**A table of density, formation energy and lattice parameter a for crystals of space group P4mm**

VASP 6.6.1 calculations at the optB88-vdW level supplied the density, formation energy and lattice parameter a of the 8 crystals of space group P4mm collected here.

| crystal | density (g/cm³) | formation energy (eV/atom) | a (Å) |
|---|---|---|---|
| NiRuSi2 | 7.061 | −0.37 | 3.158 |
| TiTaW2 | 14.905 | −0.03 | 3.189 |
| TaW2Mo | 16.237 | −0.11 | 3.203 |
| TaCuW2 | 16.254 | 0.15 | 3.242 |
| AuBiO2 | 11.406 | −0.52 | 4.066 |
| CuBiO2 | 8.685 | −0.91 | 4.072 |
| AgBiO2 | 9.267 | −0.77 | 4.089 |
| NaBiO2 | 7.024 | −1.43 | 4.139 |

At the top stands NaBiO2, whose lattice parameter a of 4.139 Å is the largest in the table. At the other end lies NiRuSi2, at 3.158 Å. Crystals with a higher formation energy tend to have a smaller lattice parameter a. One pair that goes against it is TaCuW2 and NiRuSi2. Although TaCuW2 has the higher formation energy, 0.15 eV/atom compared with −0.37 eV/atom, its lattice parameter a of 3.242 Å is larger than the 3.158 Å of NiRuSi2. No simple trend in lattice parameter a appears down the group: CuBiO2 4.072 Å, AgBiO2 4.089 Å, AuBiO2 4.066 Å.